For 10 crystals that contain phosphorus, the density, volume per atom and band gap were calculated with PBE+D3(BJ), using SIESTA. The results are given in the table below. The mean atomic mass column follows from the chemical formula and does not depend on the calculations.

```
crystal	structure	density (g/cm³)	volume per atom (Å³)	mean atomic mass (u)	band gap (eV)
In3SbAsP	Cm	5.29	29.9	95	0.00
Si3P4	P6_3/m	2.31	21.4	30	0.00
Al6Sb3As2P	P31m	3.81	25.7	59	0.38
Al2SbP	P-4m2	3.49	24.6	52	0.62
InP	wurtzite	4.65	26.0	73	0.69
Al3SbP2	Imm2	3.18	23.0	44	0.69
ZnSnP2	I-42d	4.47	22.9	62	0.90
Al4In3As4P3	R3m	4.14	24.2	60	0.96
K2AuP	Cmcm	4.76	26.7	77	0.96
AlGa2InP4	I-42m	3.86	21.8	51	1.50
```

The density and the mean atomic mass mostly move in the same direction. A crystal with a higher density usually also has a higher mean atomic mass. Comparing AlGa2InP4 with Al6Sb3As2P shows an exception. The density of AlGa2InP4 is higher (3.86 g/cm³ against 3.81 g/cm³), while its mean atomic mass is lower (51 u against 59 u).